## Calculated electron affinity and minimum direct gap of films with (110) faces

The following table contains calculated values of the electron affinity and minimum direct gap for 13 films with (110) faces. The calculations were carried out in CP2K 2026.2 with PBE+D3. All calculations were performed on structures previously relaxed with PBE.

| crystal | crystal structure | film | electron affinity (eV) | minimum direct gap (eV) |
|---|---|---|---|---|
| Cs2GaAgF6(110) | Fm-3m | 6.4 Å | 3.6 | 2.799 |
| AgPS3(110) | C2/m | 5.7 Å | 4.2 | 1.615 |
| Si2GeC(110) | Pmc2_1 | 15.1 Å | 4.2 | 0.718 |
| AlN(110) | zinc blende | 6.2 Å | 3.2 | 2.800 |
| LiCuO(110) | I4/mmm | 12.0 Å | 2.4 | 1.621 |
| Sb4Te3Se3(110) | C2/m | 14.0 Å | 4.3 | 0.639 |
| NaLaO2(110) | I4_1/amd | 6.8 Å | 1.7 | 1.960 |
| Cs2LiCl3(110) | Cmcm | 4.2 Å | 1.3 | 4.528 |
| AlAs(110) | zinc blende | 14.2 Å | 4.5 | 1.414 |
| GeSnO4(110) | I4_1md | 4.7 Å | 6.4 | 1.891 |
| MgTe(110) | zinc blende | 20.7 Å | 3.0 | 2.087 |
| BaSe(110) | rock salt | 9.4 Å | 2.0 | 2.084 |
| InCuSe2(110) | I-42d | 8.3 Å | 4.4 | 0.613 |

The smallest minimum direct gap is obtained for InCuSe2(110), with 0.613 eV, and the largest for Cs2LiCl3(110), with 4.528 eV. As a rule, the crystals with the larger electron affinity are those with the smaller minimum direct gap.

AlN(110) and NaLaO2(110) run against this tendency. Although AlN(110) has the larger electron affinity (3.2 eV, compared with 1.7 eV for NaLaO2(110)), its minimum direct gap of 2.800 eV is larger than the 1.960 eV of NaLaO2(110). A mean minimum direct gap of 1.112 eV is found for the 3 crystals that contain selenium, compared with 2.143 eV for the rest.